**Calculated density of states near the Fermi level and minimum optical phonon frequency of crystals of space group F-43m**

Listed below are the density of states near the Fermi level and minimum optical phonon frequency of 14 crystals of space group F-43m. All values were obtained from PBEsol calculations in VASP 6.6.1.

<table>
<tr><th>crystal</th><th>DOS within 0.2 eV of the Fermi level (states/eV per atom)</th><th>min. optical phonon at Γ (cm⁻¹)</th></tr>
<tr><td>LiZnPtSn</td><td>0.26</td><td>120.85</td></tr>
<tr><td>Li2AgSn</td><td>0.26</td><td>127.42</td></tr>
<tr><td>TiInFeCo</td><td>0.31</td><td>229.25</td></tr>
<tr><td>CaLiZn2</td><td>0.60</td><td>101.40</td></tr>
<tr><td>AlCu2Ag</td><td>0.26</td><td>137.03</td></tr>
<tr><td>TiCu4Pt</td><td>0.40</td><td>75.29</td></tr>
<tr><td>KGaHg2</td><td>0.43</td><td>55.89</td></tr>
<tr><td>Be5Co</td><td>0.46</td><td>293.68</td></tr>
<tr><td>LiGaAgPt</td><td>0.32</td><td>132.66</td></tr>
<tr><td>Li2ZnIr</td><td>0.31</td><td>168.24</td></tr>
<tr><td>Cu4AuSn</td><td>0.35</td><td>53.35</td></tr>
<tr><td>LiMgPtSn</td><td>0.27</td><td>120.30</td></tr>
<tr><td>Li2InAu</td><td>0.30</td><td>119.47</td></tr>
<tr><td>AlCoCuIr</td><td>1.04</td><td>166.31</td></tr>
</table>

In this set of crystals, the density of states near the Fermi level does not follow the minimum optical phonon frequency in any clear way. A mean density of states near the Fermi level of 0.60 states/eV per atom is found for the 3 crystals that contain cobalt, and one of 0.34 states/eV per atom for the rest. Li2ZnIr and AlCoCuIr have nearly the same minimum optical phonon frequency (168.24 cm⁻¹ and 166.31 cm⁻¹) but clearly different values of density of states near the Fermi level (0.31 states/eV per atom and 1.04 states/eV per atom).